Interlayer binding energy and minimum direct gap of sheets that contain antimony

The table lists the interlayer binding energy and minimum direct gap of 11 sheets that contain antimony, calculated with PBE+D3(BJ) in GPAW 26.7.0.

```
crystal,form,binding energy of the two layers (J/m²),minimum direct gap (eV)
Sb2Se3,"turned 180°, Se over a deeper Se",0.389,0.37
Sb2Te2Se,"turned 180°, Se over Sb",0.426,0.45
BiSbSe3,"turned 180°, Se over Sb",0.382,0.46
BiSbTe2S,"parallel, Te over Te",0.413,0.47
SbAsTeSe2,"turned 180°, Se over As",0.407,0.55
ScSbTe2Se,"parallel, Se over Te",0.250,0.59
Sb2Te3,"turned 180°, Te over Te",0.237,0.71
BiSbTe2Se,"parallel, Te over Te",0.243,0.73
BiSbTe3,"parallel, Te over Te",0.235,0.80
BiSbTeSe2,"turned 180°, Se over Se",0.215,0.97
NbSbC2,"turned 180°, Sb over C",0.377,1.35
```

Interlayer binding energy and minimum direct gap mostly move in opposite directions here. One exception: NbSbC2 has a higher interlayer binding energy than Sb2Te3 (0.377 J/m² against 0.237 J/m²), while its minimum direct gap is larger (1.35 eV against 0.71 eV). BiSbSe3 and NbSbC2 have nearly the same interlayer binding energy (0.382 J/m² and 0.377 J/m²) but clearly different minimum direct gap: 0.46 eV against 1.35 eV. The minimum direct gap is largest for NbSbC2 (1.35 eV) and smallest for Sb2Se3 (0.37 eV).